### Minimum direct gaps calculated for crystals that contain scandium

For 8 crystals that contain scandium, the minimum direct gaps were obtained from LDA calculations carried out in FLEUR MaX-R8.1, and the results are compiled below. The crystal structures had been relaxed beforehand with PBE. The mean atomic mass column is determined by the formula of each crystal, not by the calculations.

| crystal | minimum direct gap (eV) | mean atomic mass (u) |
|---|---|---|
| Na3ScI6 (Fm-3m) | 2.06 | 87.53 |
| ScTaPb2O6 (Amm2) | 2.82 | 73.63 |
| ScTiTaO6 (P4_2nm) | 2.32 | 41.09 |
| Sc4InN5 (R3m) | 1.77 | 36.47 |
| ScNbO4 (P-4m2) | 2.09 | 33.64 |
| LaScAl2O6 (I-42m) | 3.02 | 33.38 |
| Sc3Al4InN8 (R-3m) | 1.32 | 29.35 |
| ScAlO3 (R32) | 4.35 | 23.99 |

Among the crystals listed, ScAlO3 exhibits the largest minimum direct gap, at 4.35 eV, while Sc3Al4InN8 exhibits the smallest, at 1.32 eV. No clear relation between mean atomic mass and minimum direct gap is apparent in this set. The mean minimum direct gap is 2.92 eV for the 5 members that contain oxygen and 1.72 eV for the remainder of the set.